## Calculated maximum gap near the Fermi level and change in volume per atom for point defects in crystals that contain indium

The following table gathers the maximum gap near the Fermi level and change in volume per atom of 7 point defects in crystals that contain indium. All values come from calculations with PBE, carried out in CP2K.

```
crystal     crystal structure                      defect  max. gap near the Fermi level (eV)  change in volume (%)
ScInN2                   P2/m   S-doped, cell of 24 atoms                               1.121                  4.94
Al2GaInSe6                 Cm                    16.7% Ge                               0.524                  0.85
KIn2AgS4                  I-4                    6.25% Cl                               0.599                  0.62
Al3In2Sb5                 R3m                    7.14% Si                               0.223                 −0.30
GaInP2                    R3m                      25% Zn                               0.580                 −0.64
Sc3InN4                  Pmmm  Ga-doped, cell of 32 atoms                               0.697                 −1.66
AlGa2InP4               P-4m2   N-doped, cell of 32 atoms                               0.690                 −3.58
```

For these crystals, knowing the maximum gap near the Fermi level tells us little about the change in volume per atom, since the two are not clearly related here. Among the crystals, 3 contain aluminium. Their maximum gap near the Fermi level averages 0.479 eV, and that of the others averages 0.749 eV.